For 9 crystals that contain oxygen, the minimum direct gap and effective electron mass were calculated with LDA, using SIESTA, and are collected in the following table. The crystal structures had been relaxed with PBEsol before these calculations were made. The column with the mean atomic mass is given by the formula alone and is not a calculated result.

```
crystal           minimum direct gap (eV)  electron mass (mₑ)  mean atomic mass (u)
HfTiMn2O6 (R3)                        1.3                 2.1                    43
ZrTiO4 (I4_1/a)                       3.2                 1.9                    34
ZrGeO4 (I4_1/a)                       3.9                 0.8                    38
BaZr2PbO6 (Pmm2)                      3.4                 0.6                    62
Hf3SnO8 (Amm2)                        2.9                 0.5                    65
ZrZnO3 (R3c)                          3.9                 0.5                    41
GeO2 (P6_222)                         2.7                 0.4                    35
Mg4CdO5 (I-4m2)                       1.8                 0.3                    29
HfSnO3 (P4mm)                         2.0                 0.3                    69
```

No clear tendency is found when the effective electron mass is compared with the minimum direct gap in this set. Averaged over the 4 crystals that contain zirconium, the minimum direct gap comes to 3.6 eV. The other crystals give a mean of 2.1 eV.